Calculated formation energy and mean nearest-neighbour distance (method MACE-MPA-0+D3(BJ), code MACE) are tabulated for 12 crystals of space group Immm that contain oxygen. The column for mean atomic mass is derived from the formula alone.

| crystal | formation energy (eV/atom) | mean atomic mass (u) | mean nearest-neighbour distance (Å) |
|---|---|---|---|
| TaNbP2O8 | -2.057 | 38.6 | 1.8195 |
| Hf3TiO8 | -3.605 | 59.3 | 2.0195 |
| TiSi3O8 | -2.936 | 21.7 | 1.7926 |
| HfSn3O8 | -2.368 | 55.2 | 2.0786 |
| Sc2TaNbO8 | -3.270 | 41.0 | 2.0076 |
| HfSi3O8 | -2.989 | 32.6 | 1.8104 |
| Li2PdO2 | -1.508 | 30.5 | 1.9548 |
| BaSr3O8 | -2.149 | 44.0 | 1.8670 |
| HfTiSi2O8 | -3.100 | 34.2 | 1.8285 |
| TiSn3O8 | -2.230 | 44.3 | 2.0105 |
| BaSr4O5 | -2.922 | 56.8 | 2.5614 |
| Ti3SiO8 | -3.105 | 25.0 | 1.8570 |

BaSr4O5 marks the upper end of the mean nearest-neighbour distance range with 2.5614 Å, and TiSi3O8 the lower end with 1.7926 Å. Across the table, mean nearest-neighbour distance and mean atomic mass largely rise together.

Li2PdO2 has a larger mean nearest-neighbour distance than TaNbP2O8, 1.9548 Å against 1.8195 Å, but a lower mean atomic mass, 30.5 u against 38.6 u. This runs against the trend. Ti3SiO8 and HfSi3O8 also depart from the trend. The mean nearest-neighbour distance of Ti3SiO8 is larger, 1.8570 Å compared with 1.8104 Å, but its mean atomic mass of 25.0 u is lower than the 32.6 u of HfSi3O8. A similar mean nearest-neighbour distance does not imply a similar mean atomic mass: Hf3TiO8 has 2.0195 Å and 59.3 u, Sc2TaNbO8 has 2.0076 Å and 41.0 u.